**The band gap, electron affinity and ionisation energy of films that contain germanium from calculation**

The band gap, electron affinity and ionisation energy reported here for 13 films that contain germanium are calculated values. I obtained them with LDA, as implemented in GPAW, and list them in the table.

| crystal | crystal structure | film | band gap (eV) | electron affinity (eV) | ionisation energy (eV) |
|---|---|---|---|---|---|
| SiGe2(100) | Pmn2_1 | 3.9 Å, H-capped | 2.04 | 3.0 | 5.081 |
| SiGe(001) | Pmma | 11.0 Å, H-capped | 0.97 | 3.9 | 4.835 |
| GeSn(11-20) | R-3m | 6.4 Å, H-capped | 0.80 | 4.0 | 4.790 |
| GeTe(100) | – | 12 Å, Ge at the surface | 0.39 | 4.0 | 4.387 |
| Si2GeSn(100) | Pmma | 8.0 Å, H-capped | 0.39 | 4.1 | 4.491 |
| Ge2Sb2Se5(010) | Cm | 11.2 Å | 0.46 | 4.3 | 4.711 |
| GeSe2(010) | Fdd2 | 21.3 Å | 1.36 | 4.6 | 5.951 |
| Cs2GeCl6(111) | – | 11 Å, Cs at the surface | 2.08 | 4.6 | 6.695 |
| ZnGeAs2(110) | – | 8 Å, As at the surface | 0.30 | 4.8 | 5.091 |
| Zn2Ge2As3P(110) | – | 8 Å, P at the surface | 0.38 | 4.9 | 5.234 |
| SiGeSnN4(010) | P2_1/m | 6.2 Å | 0.69 | 5.5 | 6.156 |
| GeS2(10-11) | P3_221 | 8.0 Å | 0.67 | 5.7 | 6.410 |
| GeO2(100) | rutile | 4.4 Å | 2.61 | 6.3 | 8.866 |

I find the largest electron affinity for GeO2(100) (6.3 eV) and the smallest electron affinity for SiGe2(100) (3.0 eV). The electron affinity and the ionisation energy broadly go together in this table. A larger electron affinity usually comes with a higher ionisation energy. I find a departure from this tendency in Si2GeSn(100) and SiGe2(100). The electron affinity is 4.1 eV for Si2GeSn(100) and 3.0 eV for SiGe2(100), so it is larger for Si2GeSn(100), yet the ionisation energy of Si2GeSn(100), 4.491 eV, is lower than the 5.081 eV of SiGe2(100).